Computed band gaps of crystals that contain lutetium

This table gives calculated values of the band gaps for 6 crystals that contain lutetium. The calculations used HSEsol and were carried out in VASP 6.6.1. The crystal structures used in these calculations had previously been relaxed with PBE. The mean atomic mass given in the table is not a result of the calculations. It follows directly from the chemical formula.

| crystal | structure | mean atomic mass (u) | band gap (eV) |
|---|---|---|---|
| Ba2LuNbO6 | Fm-3m | 63.85 | 4.333 |
| LuYO3 | P3m1 | 62.37 | 5.461 |
| LaLu2ScO6 | P3m1 | 62.98 | 5.154 |
| LaLuO3 | I4/mcm | 72.38 | 4.359 |
| LuScB2O6 | R-3 | 33.75 | 6.485 |
| Lu2ScAlO6 | P-6m2 | 51.79 | 4.630 |

The table shows a tendency for the mean atomic mass to decrease as the band gap increases, such that crystals with a larger band gap mostly have a lower mean atomic mass. One deviation concerns LuYO3 and Lu2ScAlO6. The band gap is larger for LuYO3, at 5.461 eV against 4.630 eV, but the mean atomic mass of LuYO3, 62.37 u, is higher than that of Lu2ScAlO6, 51.79 u. The values of the band gap span the interval between 4.333 eV, found for Ba2LuNbO6, and 6.485 eV, found for LuScB2O6.